The table lists the formation energy, mean nearest-neighbour distance and density of 10 crystals that contain magnesium, calculated with PET-OMat-S in UPET.

| crystal | structure | formation energy (eV/atom) | mean nearest-neighbour distance (Å) | density (g/cm³) |
|---|---|---|---|---|
| Mg3ZnSeS3 | Pmm2 | -1.21 | 2.44 | 2.801 |
| La2MgP2Te | P-6m2 | -1.07 | 2.72 | 3.951 |
| MgZnCd2S4 | P3m1 | -0.86 | 2.46 | 3.848 |
| Y2MgGe2 | P4/mbm | -0.80 | 2.77 | 5.130 |
| MgZnCd2Se4 | Cm | -0.79 | 2.57 | 4.753 |
| MgZn3Te2Se2 | P3m1 | -0.67 | 2.57 | 4.768 |
| MgZnCd2Te4 | I-4 | -0.57 | 2.75 | 5.026 |
| MgCu3HgS5 | R3m | -0.36 | 2.31 | 4.729 |
| Li2MgGe2Pb | R3m | -0.16 | 2.71 | 4.817 |
| MgIn3 | I4/mmm | -0.06 | 3.29 | 6.029 |

Across the table, the mean nearest-neighbour distance spans from 2.31 Å for MgCu3HgS5 up to 3.29 Å for MgIn3. The density mostly increases with the mean nearest-neighbour distance, so a larger mean nearest-neighbour distance usually means a higher density. A departure from this pattern appears for La2MgP2Te and MgZn3Te2Se2. The mean nearest-neighbour distance is larger for La2MgP2Te (2.72 Å) than for MgZn3Te2Se2 (2.57 Å), yet the density is lower for La2MgP2Te (3.951 g/cm³) than for MgZn3Te2Se2 (4.768 g/cm³). Calculations of this kind do not show whether all of these crystals can be made. Some of them exist only on paper.